Point defects in crystals that contain sulfur: substitution energy, change in volume per atom and distance to the site's neighbours

Listed here are 12 point defects in crystals that contain sulfur with their substitution energy, change in volume per atom and distance to the site's neighbours, all calculated at the PBEsol level using the unnamed plane-wave code.

```
crystal	crystal structure	defect	substitution energy (eV)	change in volume (%)	mean distance to neighbours (Å)
V5S4	I4/m	I-doped, cell of 27 atoms	3.0	2.7	2.6510
Mg2InAgS4	I-42m	Ga-doped, cell of 40 atoms	2.5	0.3	2.3936
Mg3Zn3SeS5	P3m1	Ga-doped, cell of 48 atoms	1.3	0.9	2.4418
ZnCuS2	P3m1	Ag-doped, +2% biaxial strain in the (0001) plane, cell of 36 atoms	0.5	0.8	2.4535
TiS2	Fd-3m	P-doped, cell of 48 atoms	2.2	0.0	2.4445
Fe2TeSO8F2	C2	Ni-doped, cell of 28 atoms	1.9	-1.4	1.9249
CuAsS	Pnma	Pb-doped, cell of 48 atoms	0.2	1.1	2.6965
HgS	zinc blende	Ag-doped, cell of 54 atoms	0.7	-0.6	2.4743
BaAl2Se2S2	Cccm	O-doped, cell of 28 atoms	-2.0	-2.3	1.7877
Ga2S3	Cc	Cd-doped, cell of 30 atoms	1.3	1.2	2.4926
ThSiS	I4/mmm	As-doped, cell of 30 atoms	-0.8	0.2	2.9412
CuInS2	I-42d	Nb-doped, cell of 32 atoms	0.6	-0.7	2.3903
```

As-doped ThSiS has the largest distance to the site's neighbours in the table (2.9412 Å), and O-doped BaAl2Se2S2 the smallest distance to the site's neighbours (1.7877 Å). The change in volume per atom generally follows the distance to the site's neighbours: where one is larger, the other is usually larger.

The tendency does not hold for Ag-doped HgS against Ga-doped Mg2InAgS4: the distance to the site's neighbours is larger for Ag-doped HgS (2.4743 Å against 2.3936 Å), whereas its change in volume per atom is smaller (-0.6 % against 0.3 %). The tendency also fails for As-doped ThSiS and Ga-doped Mg3Zn3SeS5, where As-doped ThSiS has the larger distance to the site's neighbours, at 2.9412 Å against 2.4418 Å, while its change in volume per atom of 0.2 % is smaller than the 0.9 % of Ga-doped Mg3Zn3SeS5.

Defect energies refer to neutral defects, with atoms exchanged with the pure elements.